# Mean nearest-neighbour distance and surface energy in films with (0001) faces

The mean nearest-neighbour distance and surface energy of 15 films with (0001) faces were calculated with SevenNet-0 in SevenNet 0.13.0 and are tabulated below.

```
crystal,crystal structure,film,mean nearest-neighbour distance (Å),surface energy (J/m²)
SiO2(0001),P3_121,7.3 Å,1.59,2.213
Ge3N4(0001),P6_3/m,4.7 Å,1.80,1.867
MgSiO3(0001),R-3,18.3 Å,1.83,0.979
AlGaO3(0001),R-3,13.3 Å,1.88,0.897
InCu3O2(0001),R-3m,13.0 Å,1.94,0.245
ZnSnO3(0001),R-3,14.3 Å,2.02,0.318
Y2O3(0001),R-3c,5.1 Å,2.12,1.220
LaOF(0001),R-3m,6.7 Å,2.44,0.790
Co(0001),hcp,6.0 Å,2.49,1.928
Al3Cu2(0001),P-3m1,10.1 Å,2.50,0.929
NbMo2(0001),CdI2 type,5.6 Å,2.53,2.984
Nb2Mn(0001),P-3m1,8.5 Å,2.53,2.205
TaSi2(0001),P6_222,8.8 Å,2.55,1.541
Ru3Re(0001),P6_3/mmc,8.7 Å,2.58,2.561
In3Ni2(0001),P-3m1,10.6 Å,2.65,0.613
```

Here surface energy gives no clear indication of mean nearest-neighbour distance. The surface energy of SiO2(0001) (2.213 J/m²) is close to that of Nb2Mn(0001) (2.205 J/m²), while the mean nearest-neighbour distance is 1.59 Å and 2.53 Å respectively. Of the crystals listed, In3Ni2(0001) has the largest mean nearest-neighbour distance (2.65 Å) and SiO2(0001) the smallest mean nearest-neighbour distance (1.59 Å).